Calculations with SevenNet-l3i5+D3(BJ) in SevenNet give the maximum shift of a host atom and defect formation energy of the 16 point defects in crystals that contain tin shown in the table.

| crystal | crystal structure | defect | max. shift of a host atom (Å) | defect formation energy (eV) |
|---|---|---|---|---|
| Sr2SnS4 | Ama2 | Sr vacancy (7-fold site), cell of 27 atoms | 1.18 | 6.1 |
| Si4SnC5 | Cm | Cu interstitial, cell of 31 atoms | 0.22 | 3.1 |
| Cd2SnO4 | Pbam | Sn-on-Cd antisite, cell of 28 atoms | 0.08 | 0.4 |
| TiSnSe4 | P3m1 | Se-on-Ti antisite, cell of 24 atoms | 0.10 | 3.7 |
| Al2CdSnO6 | P-3m1 | O vacancy (next to 3 Al), cell of 29 atoms | 0.50 | 6.0 |
| ZrSnS4 | P-3m1 | Zr interstitial, cell of 25 atoms | 0.43 | −2.8 |
| Sn4SeS7 | Cm | S vacancy (site 3 of 7), cell of 23 atoms | 0.62 | 1.7 |
| Si5SnC6 | P31m | C-on-Si antisite (site 2 of 2), cell of 36 atoms | 0.23 | 3.7 |
| SiSnSe2S2 | Pm | S vacancy (next to 1 Si and 2 Sn), cell of 23 atoms | 0.84 | 1.0 |
| MgSn2O3 | P2_1/m | O vacancy (next to 4 Sn), cell of 23 atoms | 0.42 | 3.5 |
| GeSn3O8 | Pmmm | F interstitial, cell of 25 atoms | 0.99 | 0.9 |
| HfSi2SnO8 | I-4m2 | Sn vacancy, cell of 47 atoms | 0.20 | 11.7 |
| Sn3SeS5 | P3m1 | Sn interstitial, cell of 37 atoms | 0.42 | 0.3 |
| ZrHfSn2S8 | P3m1 | H interstitial, cell of 37 atoms | 0.23 | 0.3 |
| TiSn2Se5S | P3m1 | S-on-Se antisite (site 4 of 5), cell of 36 atoms | 0.06 | −0.3 |
| SnS2 | CdI2 type | Sn vacancy, +1.6% biaxial strain in the (0001) plane, cell of 26 atoms | 0.82 | 3.6 |

No clear trend connects the maximum shift of a host atom with the defect formation energy for these crystals. The maximum shift of a host atom is largest for the Sr vacancy in Sr2SnS4 and smallest for the S-on-Se antisite in TiSn2Se5S, at 1.18 Å and 0.06 Å respectively. The defects are neutral, and their energies refer to atoms exchanged with the pure elements.